Calculated electron affinity, band gap and ionisation energy of films with (010) faces that contain tin

We calculated the electron affinity, band gap and ionisation energy of 6 films with (010) faces that contain tin with PBE+D3(BJ), using CP2K, and the results are listed below. The geometries come from an earlier relaxation with PBEsol.

```
crystal	crystal structure	film	electron affinity (eV)	band gap (eV)	ionisation energy (eV)
Ge5Sn(010)	Imm2	12.4 Å, H-capped	3.9	0.264	4.18
SiGe3Sn2(010)	Cm	8.4 Å, H-capped	3.5	1.114	4.64
Ca2SnO4(010)	Pbam	14.5 Å	2.5	2.697	5.21
Cd2SnO4(010)	Pbam	10.0 Å	5.2	0.719	5.90
SnSiO4(010)	Cmmm	6.4 Å	5.8	1.715	7.49
GeSnO4(010)	Cmmm	6.6 Å	6.4	1.258	7.67
```

If you compare pairs of crystals, the one with the larger electron affinity mostly also has the higher ionisation energy. The tendency does not hold for Ge5Sn(010) and Ca2SnO4(010). The electron affinity of Ge5Sn(010) is 3.9 eV and that of Ca2SnO4(010) is 2.5 eV, but the ionisation energy of Ge5Sn(010) (4.18 eV) is lower than that of Ca2SnO4(010) (5.21 eV). GeSnO4(010) comes out on top in ionisation energy, at 7.67 eV, while Ge5Sn(010) sits at the bottom with 4.18 eV.